Birefringence, mean nearest-neighbour distance and electronic permittivity across crystals that contain beryllium

I ran PBEsol calculations in Quantum ESPRESSO 7.5 for 15 crystals that contain beryllium, and the table collects the resulting birefringence, mean nearest-neighbour distance and electronic permittivity. The mean atomic mass in the table is not a calculated result. It follows directly from the formula.

```
crystal              birefringence, extraordinary less ordinary index  mean nearest-neighbour distance (Å)  electronic relative permittivity  mean atomic mass (u)
KBe2BO3F2 (R32)                                               −0.0909                               1.5934                             2.222                 17.10
BeO (wurtzite)                                                 0.0198                               1.6453                             3.131                 12.51
BeF2 (rutile)                                                  0.0150                               1.7028                             2.334                 15.67
RbNaBeF4 (P6_3)                                                0.0078                               1.8349                             1.831                 27.64
CsNaBeF4 (P6_3)                                                0.0108                               1.8618                             1.933                 34.41
Be2C (antifluorite)                                            0.0000                               1.8663                             6.970                 10.01
BeF2 (fluorite)                                                0.0000                               1.9577                             2.564                 15.67
BeS (zinc blende)                                              0.0000                               2.0953                             5.384                 20.54
Be4SeS3 (P-43m)                                                0.0000                               2.1179                             5.585                 26.40
Be4Se3S (P-43m)                                                0.0000                               2.1581                             5.955                 38.13
BeSe (wurtzite)                                                0.0319                               2.2168                             6.125                 43.99
Be4TeSe3 (P-43m)                                               0.0000                               2.2609                             6.556                 50.07
BeS (NiAs type)                                                0.1494                               2.2927                             9.307                 20.54
BeS (rock salt)                                                0.0000                               2.2940                             9.205                 20.54
BeSe (NiAs type)                                               0.1812                               2.4352                            11.893                 43.99
```

The birefringence is highest for BeSe (NiAs type), with 0.1812, and lowest for KBe2BO3F2, with -0.0909. I could not see any consistent connection between the birefringences and the electronic permittivities in this set.